This table lists the electron affinity, minimum direct gap and ionisation energy of 9 films with (11-20) faces. The values were calculated with HSE06@PBE in GPAW. The crystal structures had been relaxed with r2SCAN before these calculations.

| crystal | crystal structure | film | electron affinity (eV) | minimum direct gap (eV) | ionisation energy (eV) |
|---|---|---|---|---|---|
| MgBe2As2(11-20) | P-3m1 | 15.1 Å | 3.494 | 1.248 | 4.742 |
| AgHF2(11-20) | R-3m | 5.5 Å | 3.455 | 4.074 | 7.529 |
| CaBe2As2(11-20) | P-3m1 | 5.8 Å | 3.099 | 1.827 | 4.538 |
| KClO3(11-20) | R3m | 5.7 Å | 0.823 | 7.132 | 7.657 |
| GaAlAs2(11-20) | R3m | 12.2 Å | 3.884 | 1.954 | 5.489 |
| Rb2PdC2(11-20) | P-3m1 | 5.3 Å | 0.684 | 1.755 | 2.249 |
| Zn3Te2Se(11-20) | P3m1 | 8.5 Å | 3.312 | 2.562 | 5.874 |
| SiSn(11-20) | wurtzite | 4.2 Å, H-capped | 2.454 | 3.651 | 5.792 |
| MgCdS2(11-20) | R-3m | 3.8 Å | 3.790 | 2.494 | 6.284 |

The minimum direct gap does not show a clear connection to the electron affinity here. Among these crystals, the electron affinity is largest for GaAlAs2(11-20), with 3.884 eV. It is smallest for Rb2PdC2(11-20), with 0.684 eV.